## Table of defect formation energy, maximum shift of a host atom, outward shift of the neighbours and gap between filled and empty levels, point defects in crystals that contain beryllium

Calculated values of defect formation energy, maximum shift of a host atom, outward shift of the neighbours and gap between filled and empty levels follow for 12 point defects in crystals that contain beryllium. Method: r2SCAN. Program: unnamed code.

```
crystal,crystal structure,defect,defect formation energy (eV),max. shift of a host atom (Å),mean outward shift of neighbours (Å),gap between filled and empty levels (eV)
BeCd3Se2S2,Cmm2,"Cd-on-Be antisite, cell of 32 atoms",0.4,0.375,0.4,1.694
Zn3Be2SeS4,R3m,"Se-on-S antisite (site 2 of 4), cell of 40 atoms",0.6,0.095,0.1,2.725
BeCdGe2As4,I-4,"Ge-on-As antisite, cell of 32 atoms",1.1,0.083,0.0,0.000
MgBe2As2,P-3m1,"Be vacancy, cell of 44 atoms",1.3,0.117,0.0,0.000
ZnBe2Cd3Te6,P1,"Te vacancy (site 4 of 6), cell of 35 atoms",3.0,1.346,0.0,1.884
Zn2BeTeSe2,P3m1,"Te vacancy, cell of 23 atoms",3.9,1.418,-0.1,1.939
BeCdSn2As4,I-42m,"Sn vacancy, cell of 31 atoms",4.0,0.205,-0.2,0.000
Ca2Be4As3P,Cm,"P vacancy, cell of 49 atoms",4.3,0.282,0.1,0.000
Be4Se3S,P-43m,"S vacancy, cell of 63 atoms",5.7,0.079,-0.1,2.188
KBe2BO3F2,R32,"K vacancy, cell of 35 atoms",7.1,0.175,0.2,0.000
ZnBe5O6,Cm,"O vacancy (site 1 of 6), cell of 35 atoms",8.0,0.039,0.0,3.305
RbBe2BO3F2,R32,"Be vacancy, cell of 35 atoms",11.0,0.348,0.1,0.073
```

Knowing the gap between filled and empty levels of a crystal in this table does not help predict its maximum shift of a host atom. The maximum shift of a host atom of the Te vacancy in Zn2BeTeSe2 is the largest in the set (1.418 Å). The maximum shift of a host atom of the O vacancy in ZnBe5O6 is the smallest (0.039 Å).

Each defect is neutral. Its energy counts atoms as exchanged with the pure elements.